The table lists the effective hole masses of 8 crystals of space group R3 that contain oxygen, calculated with r2SCAN in GPAW. The structures used here were first relaxed with PBE. The column of mean atomic mass comes from the chemical formula alone.

```
crystal,hole mass (mₑ),mean atomic mass (u)
KLiTa2O6,1.645,50
YAl2InO6,1.653,35
Mg2WGeO6,1.664,40
Al2GaInO6,1.880,33
Mg2GeSnO6,1.928,34
Li2TaNbO6,1.942,38
Cd2GeSnO6,2.096,51
NaLiTa2O6,2.726,49
```

Of all entries, NaLiTa2O6 shows the largest effective hole mass (2.726 mₑ) and KLiTa2O6 the smallest effective hole mass (1.645 mₑ). In this set, the mean atomic mass is no guide to the effective hole mass.